The values in the following table are the transverse speed of sound, shear modulus and volume per atom of 15 crystals of space group Cm that contain carbon. I obtained them from PET-OMat-S calculations carried out in UPET.

| crystal | transverse speed of sound (km/s) | shear modulus (GPa) | volume per atom (Å³) |
|---|---|---|---|
| GePb3C2 | 1.9 | 30 | 23.32 |
| Si5Ge5SnC | 3.5 | 52 | 20.75 |
| Si7Ge3SnC | 3.5 | 46 | 20.30 |
| SiGe8SnC2 | 3.0 | 47 | 20.14 |
| Si4Ge4SnPbC2 | 2.7 | 39 | 20.03 |
| Ge3C | 3.1 | 54 | 17.49 |
| Si3Sn2C3 | 3.8 | 70 | 15.55 |
| Si6GeSnC4 | 4.5 | 83 | 13.87 |
| Nb3WC2 | 3.2 | 101 | 13.85 |
| Hf5PCN3 | 3.2 | 123 | 13.12 |
| Zr7HfC3N5 | 4.5 | 153 | 12.42 |
| Zr2SiC3 | 4.1 | 92 | 12.38 |
| Si4SnC5 | 6.0 | 153 | 11.50 |
| Hf2Ta2NbCN4 | 3.0 | 117 | 11.38 |
| Ta2CrW3C6 | 3.9 | 205 | 10.52 |

On the whole, the shear modulus is lower where the volume per atom is larger. The tendency does not hold for Si5Ge5SnC and Si4Ge4SnPbC2: with 20.75 Å³ the volume per atom of Si5Ge5SnC is larger than the 20.03 Å³ of Si4Ge4SnPbC2, while the shear modulus of Si5Ge5SnC, 52 GPa, is higher than that of Si4Ge4SnPbC2, 39 GPa. Of the crystals listed, GePb3C2 has the largest volume per atom, 23.32 Å³, and Ta2CrW3C6 the smallest, 10.52 Å³. Taking only the 7 crystals that contain germanium, I get a mean volume per atom of 19.41 Å³. For the rest the mean is 12.59 Å³.